For 7 crystals that contain titanium, the minimum direct gaps were calculated with PBEsol using FLEUR MaX-R8.1, and the results are collected in the following table. The crystal structures were relaxed beforehand with a different method, LDA. The mean atomic mass is derived from the composition given by the formula, not from any calculation.

\begin{tabular}{lrr}
\hline
crystal & minimum direct gap (eV) & mean atomic mass (u) \\
\hline
PbTiO3 (cubic perovskite) & 1.53 & 61 \\
HfTiC2 (P6\_3mc) & 0.52 & 63 \\
HfTi3O8 (P2/m) & 2.08 & 38 \\
TiO2 (P4\_2/mnm) & 1.88 & 27 \\
TiSiC2 (P6\_3mc) & 1.16 & 25 \\
SrTiO3 (cubic perovskite) & 2.21 & 37 \\
BaTiO3 (R3m) & 2.37 & 47 \\
\hline
\end{tabular}

The minimum direct gap ranges from 0.52 eV for HfTiC2 to 2.37 eV for BaTiO3. The mean atomic mass does not follow the minimum direct gap in any evident way here.